This table collects calculated density, volume per atom and minimum direct gap for 15 crystals that contain scandium. The calculations used PBE and were carried out in Quantum ESPRESSO 7.5.

\begin{tabular}{lrrr}
\hline
crystal & density (g/cm³) & volume per atom (Å³) & minimum direct gap (eV) \\
\hline
Sc3AlN4 (I4/mmm) & 4.2 & 10.8 & 0.410 \\
YSc2InN4 (Cmmm) & 5.7 & 12.7 & 0.800 \\
Sc2AlInN4 (P2/m) & 5.3 & 11.2 & 1.547 \\
ScTaSn2O6 (P4/mmm) & 6.9 & 13.6 & 1.664 \\
Sc2AlBiO6 (R32) & 5.6 & 12.5 & 1.717 \\
Sc2AlGaS6 (R3) & 3.2 & 19.8 & 1.776 \\
Sc5AlN6 (R3) & 3.6 & 13.0 & 1.814 \\
KScZr2O6 (P4/mmm) & 4.4 & 13.8 & 1.990 \\
Sc2GaN3 (P3m1) & 4.1 & 13.6 & 2.060 \\
YScO3 (cubic perovskite) & 4.7 & 12.9 & 2.398 \\
YScGa4N6 (Cm) & 5.2 & 13.1 & 2.644 \\
ScF3 (Fm-3m) & 4.4 & 9.6 & 3.742 \\
ScAlO3 (Cm) & 3.6 & 11.0 & 4.157 \\
ScAlO3 (R32) & 3.9 & 10.3 & 4.489 \\
YScO3 (R3c) & 4.6 & 13.1 & 4.613 \\
\hline
\end{tabular}

Sc2AlGaS6 shows the largest volume per atom in the table (19.8 Å³). The smallest volume per atom belongs to ScF3 (9.6 Å³). No consistent trend links the minimum direct gap to the volume per atom across these crystals. Crystals that contain gallium, 3 in total, average 15.5 Å³ in volume per atom, compared with 12.0 Å³ for the remaining ones.